### Results for crystals that contain titanium: densities of states near the Fermi level

Calculated values of densities of states near the Fermi level follow for 9 crystals that contain titanium. Method: HSE06. Program: VASP. Geometry relaxation was done with a different method, PBEsol, before these calculations. The calculations do not give the mean atomic mass. The formula fixes it.

```
crystal,structure,mean atomic mass (u),DOS within 0.2 eV of the Fermi level (states/eV per atom)
TiVSi4,F222,35.19,0.23
Ti3VS6,R-3,38.69,0.28
Ti3MnS6,R-3,39.09,0.21
Ti3FeS6,R-3,39.18,0.26
TiAlNi6,Pmm2,53.38,0.28
TiAlCu6,Pmm2,57.02,0.23
TiGe,P2_13,60.25,0.60
TiSe,NiAs type,63.42,0.34
TiAlRu6,Pmm2,85.16,0.53
```

Sorting by mean atomic mass roughly sorts by density of states near the Fermi level too. A higher mean atomic mass mostly means a higher density of states near the Fermi level. TiAlCu6 and Ti3VS6 go against this. TiAlCu6 has the higher mean atomic mass (57.02 u against 38.69 u), yet its density of states near the Fermi level is lower: 0.23 states/eV per atom against 0.28 states/eV per atom. The density of states near the Fermi level of TiGe is the highest in the set (0.60 states/eV per atom). The density of states near the Fermi level of Ti3MnS6 is the lowest (0.21 states/eV per atom).